Here I collect 6 crystals that contain nitrogen together with their minimum optical phonon frequency, maximum zone-centre phonon frequency without LO shift and density. All values come from my own rev-vdW-DF2 calculations in VASP 6.6.1.

<table>
<tr><th>crystal</th><th>min. optical phonon at Γ (cm⁻¹)</th><th>max. phonon at Γ, no LO shift (cm⁻¹)</th><th>density (g/cm³)</th></tr>
<tr><td>SnPbNF (Pmm2)</td><td>52.5</td><td>467.47</td><td>7.9</td></tr>
<tr><td>ScInN2 (R-3m)</td><td>132.1</td><td>574.53</td><td>6.5</td></tr>
<tr><td>Ge2IN (Pmn2_1)</td><td>-37.9</td><td>606.66</td><td>5.5</td></tr>
<tr><td>MgSnN2 (P3m1)</td><td>126.7</td><td>642.29</td><td>5.0</td></tr>
<tr><td>GaBAsN (P-6m2)</td><td>29.5</td><td>907.76</td><td>4.3</td></tr>
<tr><td>BN (R3m)</td><td>741.0</td><td>1341.50</td><td>2.3</td></tr>
</table>

Of the crystals in the table, SnPbNF has the highest density (7.9 g/cm³) and BN the lowest (2.3 g/cm³). Every crystal holds the opposite rank in maximum zone-centre phonon frequency without LO shift to the one it holds in density.

In this table I list imaginary phonon frequencies as negative numbers. A negative entry therefore tells us that the structure is not stable in this form.